**Computed values of surface energy and net spin moment per atom for films with (11-20) faces**

Calculations with PBEsol, run in VASP 6.6.1, provide the surface energy and net spin moment per atom of the 10 films with (11-20) faces listed below.

| crystal | crystal structure | film | surface energy (J/m²) | net moment per atom (μB) |
|---|---|---|---|---|
| NaPrS2(11-20) | R-3m | 6.1 Å | 0.85 | 0.5 |
| NiPt(11-20) | WC type | 5.4 Å | 2.32 | 0.5 |
| Ni2Pd(11-20) | P-3m1 | 5.2 Å | 2.20 | 0.6 |
| Ni(11-20) | hcp | 3.7 Å | 2.62 | 0.7 |
| MnNiTe2(11-20) | R-3m | 5.7 Å | 0.66 | 0.9 |
| CaFeSO(11-20) | P6_3mc | 9.3 Å | 0.59 | 1.0 |
| Co3Ni2Ru(11-20) | P3m1 | 7.6 Å | 2.86 | 1.1 |
| FeNiCu(11-20) | P3m1 | 3.7 Å | 2.34 | 1.2 |
| MnHgTeSe(11-20) | P3m1 | 6.6 Å | 0.27 | 1.2 |
| Gd2SeO2(11-20) | P-3m1 | 7.7 Å | 1.04 | 2.8 |

The net spin moment per atom and the surface energy show no evident connection across these crystals. Those 6 crystals in the table that contain nickel average 2.17 J/m² in surface energy, while the others average 0.69 J/m². The surface energy ranges from 0.27 J/m² for MnHgTeSe(11-20) to 2.86 J/m² for Co3Ni2Ru(11-20).